# Status of the minimum direct gap, electron affinity and ionisation energy calculations for films with (10-10) faces

In this round I calculated minimum direct gap, electron affinity and ionisation energy for 12 films with (10-10) faces using VASP with SCAN, and I list the values here. All structures were relaxed beforehand with PBEsol, and I kept them fixed for the calculations reported here.

| crystal | crystal structure | film | minimum direct gap (eV) | electron affinity (eV) | ionisation energy (eV) |
|---|---|---|---|---|---|
| CdPbS2(10-10) | R-3m | 3.5 Å | 1.044 | 3.65 | 4.46 |
| SiGe(10-10) | wurtzite | 16.9 Å, H-capped | 0.856 | 3.63 | 4.49 |
| Al6SeC3S2(10-10) | – | 10 Å, Al at the surface | 1.861 | 3.07 | 4.93 |
| AlSb(10-10) | wurtzite | 11.3 Å | 1.261 | 3.84 | 5.04 |
| SiC(10-10) | P6_3mc | 10.7 Å, H-capped | 2.948 | 2.26 | 5.20 |
| BP(10-10) | wurtzite | 11.0 Å | 1.802 | 4.47 | 5.23 |
| AlAs(10-10) | wurtzite | 17.4 Å | 2.007 | 3.75 | 5.58 |
| AlN(10-10) | wurtzite | 8.1 Å | 3.066 | 2.90 | 5.89 |
| HgS(10-10) | P3_221 | 11.9 Å | 1.840 | 4.37 | 6.17 |
| KTlCl2(10-10) | P-3m1 | 15.0 Å | 4.130 | 2.26 | 6.39 |
| BN(10-10) | – | 9 Å, B at the surface | 5.174 | 2.37 | 6.60 |
| LiIO3(10-10) | P6_3 | 14.0 Å | 3.997 | 2.83 | 6.78 |

On the whole, a higher ionisation energy is mostly found in the crystals whose minimum direct gap is larger. The trend fails for SiC(10-10) and HgS(10-10). SiC(10-10) leads in minimum direct gap, 2.948 eV to 1.840 eV, and yet its ionisation energy of 5.20 eV is lower than the 6.17 eV of HgS(10-10). Although Al6SeC3S2(10-10) (1.861 eV) and HgS(10-10) (1.840 eV) are nearly equal in minimum direct gap, they differ clearly in ionisation energy, with 4.93 eV and 6.17 eV respectively. Among the crystals that contain sulfur, 3 in all, the minimum direct gap averages 1.582 eV, against 2.805 eV for the others.